Films with (110) faces: surface energy and work function

Below you'll find surface energy and work function of 12 films with (110) faces, as calculated with r2SCAN in VASP 6.6.1.

```
crystal	crystal structure	film	surface energy (J/m²)	work function (eV)
VWGe4(110)	C2/m	9.1 Å	1.6	4.92
ZrAg(110)	P4/nmm	4.9 Å	1.5	4.00
TiAlCoRu(110)	F-43m	4.2 Å	2.6	4.59
Li2InNi(110)	F-43m	6.5 Å	1.0	3.67
Nb2VCN2(110)	I4/mmm	4.3 Å	1.3	3.19
KHg2(110)	Imma	8.6 Å	0.3	2.72
BeNi(110)	CsCl type	5.5 Å	2.5	5.08
ZrAg5(110)	P4/mmm	4.1 Å	1.2	4.00
Ti2GaPt2Sb(110)	I-42d	8.6 Å	1.8	4.22
NiSi(110)	P4/mmm	9.2 Å	1.1	4.82
SrCu2Sb2(110)	P4/nmm	6.8 Å	0.6	4.14
CaB6(110)	Pm-3m	14.6 Å	3.1	5.13
```

The largest work function in the table belongs to CaB6(110) at 5.13 eV, and the smallest to KHg2(110) at 2.72 eV. By and large, the work function is larger for crystals whose surface energy is higher. Compare Nb2VCN2(110) with SrCu2Sb2(110): Nb2VCN2(110) has the higher surface energy, 1.3 J/m² against 0.6 J/m², while its work function of 3.19 eV is smaller than the 4.14 eV of SrCu2Sb2(110).